The table lists the transverse speed of sound, bulk modulus and mean nearest-neighbour distance of 10 crystals of two elements, calculated with WC in SIESTA. The mean atomic mass is not a result of the calculations but follows from the formula.

| crystal | structure | transverse speed of sound (km/s) | mean atomic mass (u) | bulk modulus (GPa) | mean nearest-neighbour distance (Å) |
|---|---|---|---|---|---|
| Si3Bi4 | P-43m | 1.6 | 131 | 42.2 | 2.74 |
| SiSn3 | P-4m2 | 2.3 | 96 | 48.8 | 2.69 |
| GeSn | P3m1 | 2.2 | 96 | 51.3 | 2.65 |
| InAs | zinc blende | 2.2 | 95 | 56.6 | 2.65 |
| CuSn4 | Ccce | 1.6 | 108 | 61.3 | 2.78 |
| Al2S3 | R-3c | 4.5 | 30 | 101.4 | 2.38 |
| SnO2 | rutile | 3.4 | 50 | 178.1 | 2.09 |
| NbSi2 | I4/mmm | 4.9 | 50 | 178.9 | 2.68 |
| WSi2 | I4/mmm | 4.5 | 80 | 224.7 | 2.60 |
| VN | rock salt | 5.2 | 32 | 338.9 | 2.05 |

The 4 crystals that contain tin have a mean transverse speed of sound of 2.4 km/s, the others one of 3.8 km/s. Crystals with a higher mean atomic mass mostly have a lower transverse speed of sound. Compare SiSn3 with InAs: SiSn3 has the higher mean atomic mass (96 u versus 95 u) but the higher transverse speed of sound (2.3 km/s versus 2.2 km/s).